**Computed longitudinal speed of sound, Young's modulus and elastic constant C44 of crystals that contain cadmium**

CP2K 2026.2 calculations at the PBE+D3(BJ) level provide the longitudinal speed of sound, Young's modulus and elastic constant C44 listed here for 14 crystals that contain cadmium.

```
crystal      structure  longitudinal speed of sound (km/s)  Young's modulus (GPa)  C44 (GPa)
CdO          rock salt                               4.965                    127         45
CdS        zinc blende                               4.114                     44         24
CdS           wurtzite                               4.088                     43         13
ZnCd2SeS2         P3m1                               4.036                     46         13
CdSe         rock salt                               4.013                     84         26
Cd6SeS5          P-4m2                               3.995                     42         23
Cd3SeS2          I-4m2                               3.887                     41         22
CdSnAs2          I-42d                               3.860                     59         31
CdHgS2           P-4m2                               3.560                     40         23
Cd2HgSeS2         P3m1                               3.519                     39         12
Cd4TeSe2S         P3m1                               3.382                     30          8
CdHgTeS          P-4m2                               3.070                     28          9
Cd2AsCl            R3m                               2.919                     20          5
Cd2AsCl           P3m1                               2.886                     18          5
```

Elastic constant C44 and Young's modulus tend to rise together here: a higher Young's modulus mostly comes with a higher elastic constant C44. CdS (wurtzite) and CdHgS2 go against this tendency. The Young's modulus of CdS (wurtzite) is higher (43 GPa against 40 GPa), but its elastic constant C44 is lower (13 GPa against 23 GPa).